Here we turn to 13 lithium interstitials, whose defect formation energy and maximum gap near the Fermi level were calculated with PBE+D3(BJ). All calculations were made in VASP, and the table below sets out the results.

```
crystal     crystal structure                                                                       defect  defect formation energy (eV)  max. gap near the Fermi level (eV)
Se                     P3_121                                            Li interstitial, cell of 28 atoms                        -0.589                                0.36
Mo2Se3S                  P3m1                                            Li interstitial, cell of 25 atoms                        -0.719                                0.70
MoS2                 P6_3/mmc                                            Li interstitial, cell of 25 atoms                        -0.718                                0.71
GaSe                      R3m                                            Li interstitial, cell of 29 atoms                        -0.260                                0.78
W2Se3S                   P3m1                                            Li interstitial, cell of 25 atoms                        -0.331                                0.85
HfS2                CdI2 type    Li interstitial, −1% biaxial strain in the (0001) plane, cell of 28 atoms                        -1.886                                0.86
Al2Se2BrCl               Pmm2   Li interstitial, −1.2% biaxial strain in the (001) plane, cell of 25 atoms                        -0.539                                0.93
LiInO2                 P4/nmm   Li interstitial, +1.5% biaxial strain in the (001) plane, cell of 33 atoms                        -1.471                                1.25
SnS2                CdI2 type  Li interstitial, −1.2% biaxial strain in the (0001) plane, cell of 28 atoms                        -1.667                                1.38
GaS                  P6_3/mmc                                            Li interstitial, cell of 33 atoms                        -0.426                                1.43
CdH2O2                  P-3m1                                            Li interstitial, cell of 31 atoms                        -0.656                                1.57
ZnI2O6                     P3                                            Li interstitial, cell of 28 atoms                        -1.766                                2.85
MgCl2                    R-3m                                            Li interstitial, cell of 37 atoms                         1.478                                5.48
```

The largest maximum gap near the Fermi level in the table belongs to the Li interstitial in MgCl2 (5.48 eV), the smallest to the Li interstitial in Se (0.36 eV). Between the maximum gap near the Fermi level and the defect formation energy no clear relation can be seen in this table. The energies below are for neutral defects, with the pure elements serving as the source and sink of atoms.